## Calculated minimum direct gap and mean nearest-neighbour distance for crystals of space group P6_3/mmc

What follows is a table of 8 crystals of space group P6_3/mmc with their minimum direct gap and mean nearest-neighbour distance. None of the values is measured. All were calculated at the optB88-vdW level using SIESTA.

```
crystal  minimum direct gap (eV)  mean nearest-neighbour distance (Å)
MoTe2                       0.91                                 2.77
SrO                         2.60                                 2.47
Si                          1.02                                 2.38
GaP                         0.75                                 2.28
ScN                         1.17                                 2.15
BiF5                        1.41                                 2.02
SbF5                        3.35                                 1.91
AsF5                        3.90                                 1.74
```

No crystal in the table exceeds MoTe2 in mean nearest-neighbour distance, which reaches 2.77 Å there, and none falls below AsF5, at 1.74 Å. There is an inverse tendency here: a larger minimum direct gap usually comes with a smaller mean nearest-neighbour distance. One exception is SrO compared with GaP. Although the minimum direct gap of SrO is larger, at 2.60 eV against 0.75 eV, its mean nearest-neighbour distance of 2.47 Å is larger than the 2.28 Å of GaP. If we change only one element and move it down its group, the mean nearest-neighbour distance rises at each step: AsF5 1.74 Å, SbF5 1.91 Å, BiF5 2.02 Å.